**Table: band gap and electron affinity of films that contain oxygen**

Values of band gap and electron affinity were calculated for 14 films that contain oxygen using HSE06@PBE in GPAW and are tabulated here. Geometries come from a prior relaxation with r2SCAN.

```
crystal          crystal structure    film  band gap (eV)  electron affinity (eV)
ZrHfO4(001)                P-42_1m  19.3 Å          5.427                     1.4
BeO(001)                  P4_2/mnm   5.4 Å          7.006                     1.4
YClO(100)                   P4/nmm   5.8 Å          5.368                     1.8
HfO2(001)                 P4_2/mnm   6.4 Å          5.794                     1.9
Al2O3(100)                    C2/m  22.9 Å          6.216                     1.9
Hf2N2O(101)                 I4/mmm   7.4 Å          3.851                     1.9
CaLi2SiO4(100)               I-42m   7.6 Å          5.373                     2.8
BSbO4(100)                     I-4  12.0 Å          4.166                     3.5
NaReO4(001)                 I4_1/a   5.8 Å          5.413                     3.8
AlInO3(10-10)             P6_3/mmc   5.7 Å          3.157                     4.1
SiGeO4(100)                   Cmmm  15.2 Å          4.820                     4.5
NaSbO3(11-20)                  R-3   8.0 Å          3.714                     4.5
In2O3(0001)                   R-3c   7.3 Å          2.961                     4.7
KAlMo2O8(10-10)              P-3m1   9.7 Å          2.122                     5.5
```

As a rule, the electron affinity falls as the band gap rises, although individual crystals deviate. Compare NaReO4(001) and Hf2N2O(101): the band gap is 5.413 eV for NaReO4(001) and 3.851 eV for Hf2N2O(101), so NaReO4(001) has the larger band gap. Its electron affinity is nevertheless larger, at 3.8 eV against 1.9 eV. A mean electron affinity of 1.7 eV is found for the 3 crystals that contain hafnium. The other crystals average 3.5 eV. With band gap values of 5.368 eV and 5.413 eV, YClO(100) and NaReO4(001) are close in band gap. Their electron affinity values, 1.8 eV and 3.8 eV, are not.